# Reading a table of volume per atom, bulk modulus and Young's modulus for crystals of two elements

Here we look at 10 crystals of two elements. For each one, the volume per atom, bulk modulus and Young's modulus were computed with r2SCAN, using VASP, and the results are collected in the table.

```
crystal	volume per atom (Å³)	bulk modulus (GPa)	Young's modulus (GPa)
GeO2 (Pa-3)	8.66	282	432.4
ZrO2 (fluorite)	10.99	257	301.0
AlNi3 (Cu3Au type)	10.96	201	256.9
RuSn2 (I4/mcm)	19.54	134	175.2
AlPt (R-3m)	14.79	192	169.3
Cu3Au (Cu3Au type)	13.06	163	147.8
MnGa2 (P4/mmm)	16.30	92	143.2
InP (rock salt)	20.73	85	106.2
CdTe (rock salt)	28.16	54	59.1
BaPb2 (CdI2 type)	37.99	33	43.5
```

The highest Young's modulus belongs to GeO2 (432.4 GPa), the lowest to BaPb2 (43.5 GPa). A crystal with a higher bulk modulus will, more often than not, also have a higher Young's modulus. The trend breaks for AlPt and RuSn2: AlPt has a higher bulk modulus (192 GPa, against 134 GPa for RuSn2), but the Young's modulus of AlPt is lower, at 169.3 GPa against 175.2 GPa.